# Summary of formation energy and maximum zone-centre phonon frequency without LO shift in crystals that contain copper

Using the unnamed code with HSE06, we computed formation energy and maximum zone-centre phonon frequency without LO shift for 12 crystals that contain copper. The values follow. Unlike the other columns, the mean atomic mass follows from the formula alone.

```
crystal,structure,formation energy (eV/atom),"max. phonon at Γ, no LO shift (cm⁻¹)",mean atomic mass (u)
Cu2SiS3,Cmc2_1,-0.58,573,42
Ti3Cu,Pm-3n,0.01,309,52
V7Cu,I4/mmm,0.06,317,53
Ti3Co2Cu,P4/mmm,-0.03,259,54
Al2CuAsSe2,I-4m2,-0.74,410,58
Cu7Ge,Fm-3m,-0.01,231,65
ZnCu2PbS4,I-42m,-0.46,326,66
Ga3Cu2,P-3m1,-0.06,223,67
InNi2Cu,I4/mmm,-0.10,241,74
InCuSe2,R-3m,-0.38,180,84
CuAg,Pmmn,0.10,187,86
CuAg,WC type,0.11,184,86
```

With 573 cm⁻¹, Cu2SiS3 tops the table in maximum zone-centre phonon frequency without LO shift. At the bottom is InCuSe2, with 180 cm⁻¹. Where the mean atomic mass is higher, the maximum zone-centre phonon frequency without LO shift is usually lower. Compared with Ti3Cu, Al2CuAsSe2 has a higher mean atomic mass (58 u, 52 u) and still a higher maximum zone-centre phonon frequency without LO shift (410 cm⁻¹, 309 cm⁻¹). ZnCu2PbS4 is another exception: its mean atomic mass is higher than that of Ti3Co2Cu (66 u against 54 u), yet its maximum zone-centre phonon frequency without LO shift is higher (326 cm⁻¹ against 259 cm⁻¹).